### Calculated minimum direct gap, surface energy and ionisation energy for films with (11-20) faces

The table lists the minimum direct gap, surface energy and ionisation energy of 14 films with (11-20) faces, calculated with r2SCAN in GPAW.

\begin{tabular}{lrrrrr}
\hline
crystal & crystal structure & film & minimum direct gap (eV) & surface energy (J/m²) & ionisation energy (eV) \\
\hline
RbBrO3(11-20) & R3m & 9.2 Å & 4.69 & 0.221 & 6.9 \\
PbClF(11-20) & P6\_3/mmc & 8.5 Å & 4.35 & 0.282 & 7.0 \\
LiCuS(11-20) & P6\_3/mmc & 9.7 Å & 2.72 & 0.608 & 5.6 \\
Mg2PCl(11-20) & P-6m2 & 9.0 Å & 2.42 & 0.236 & 5.2 \\
Mg3HgSe2S2(11-20) & P3m1 & 10.4 Å & 2.21 & 0.468 & 6.1 \\
Ca2PI(11-20) & R-3m & 12.9 Å & 1.84 & 0.780 & 4.0 \\
Cd2TeS(11-20) & R3m & 8.7 Å & 1.80 & 0.261 & 5.8 \\
YH2Cl(11-20) & P6/mmm & 11.4 Å & 1.70 & 0.558 & 5.0 \\
MgS2(11-20) & R-3m & 9.8 Å & 1.60 & 0.678 & 5.2 \\
AlIn2Sb3(11-20) & P3m1 & 9.1 Å & 1.36 & 0.479 & 4.9 \\
BaCd2P2(11-20) & P-3m1 & 8.9 Å & 1.07 & 0.665 & 4.0 \\
Cd2SeS(11-20) & R-3m & 7.8 Å & 0.53 & 0.605 & 5.3 \\
AlGaSbAs(11-20) & R3m & 6.3 Å & 0.51 & 0.695 & 5.2 \\
WSiC2(11-20) & R3m & 6.2 Å & 0.43 & 2.048 & 4.7 \\
\hline
\end{tabular}

The mean ionisation energy is 4.4 eV among the 3 crystals that contain phosphorus and 5.6 eV among the rest. The ionisation energy and the surface energy tend to move in opposite directions: a higher ionisation energy usually comes with a lower surface energy. The tendency does not hold for LiCuS(11-20) and Mg2PCl(11-20). Although LiCuS(11-20) has a higher ionisation energy (5.6 eV against 5.2 eV), its surface energy of 0.608 J/m² is higher than the 0.236 J/m² of Mg2PCl(11-20).